Films with (11-20) faces: minimum direct gap and electron affinity

What we had here were 15 films with (11-20) faces, and for each of them we calculated the minimum direct gap and electron affinity with LDA, using GPAW. Before any of this, the crystal structures had been relaxed with PBEsol.

| crystal | crystal structure | film | minimum direct gap (eV) | electron affinity (eV) |
|---|---|---|---|---|
| CaLiAlF6(11-20) | P312 | 10.0 Å | 6.2 | 2.658 |
| Ge3Sn(11-20) | P3m1 | 4.2 Å, H-capped | 2.8 | 2.827 |
| Zn3SeS2(11-20) | P3m1 | 3.9 Å | 2.6 | 3.597 |
| ZnS(11-20) | wurtzite | 5.7 Å | 2.7 | 3.763 |
| GaN(11-20) | R-3m | 6.3 Å | 0.6 | 3.956 |
| Al3AsP2(11-20) | P3m1 | 3.9 Å | 2.2 | 4.007 |
| In3SbP2(11-20) | P3m1 | 8.6 Å | 1.0 | 4.020 |
| Ga3SbAsP(11-20) | P3m1 | 4.1 Å | 1.6 | 4.023 |
| GeS(11-20) | R3m | 11.3 Å | 0.9 | 4.202 |
| GaIn2P3(11-20) | P3m1 | 8.1 Å | 1.4 | 4.246 |
| LiInO2(11-20) | R-3m | 6.4 Å | 1.6 | 4.394 |
| In2CS(11-20) | R3m | 5.7 Å | 0.4 | 4.569 |
| AlGaAsN(11-20) | P3m1 | 7.1 Å | 0.5 | 4.701 |
| AlP(11-20) | wurtzite | 5.8 Å | 1.4 | 4.729 |
| Ga3AsP2(11-20) | P3m1 | 5.8 Å | 0.5 | 5.208 |

On the whole, electron affinity and minimum direct gap pulled in opposite directions here. Where the electron affinity was larger, the minimum direct gap was mostly smaller. An exception we marked was LiInO2(11-20). Its electron affinity of 4.394 eV was larger than the 3.956 eV of GaN(11-20), but its minimum direct gap of 1.6 eV came out larger than the 0.6 eV of GaN(11-20). Of all the crystals, Ga3AsP2(11-20) had the largest electron affinity, 5.208 eV, and CaLiAlF6(11-20) had the smallest electron affinity, 2.658 eV.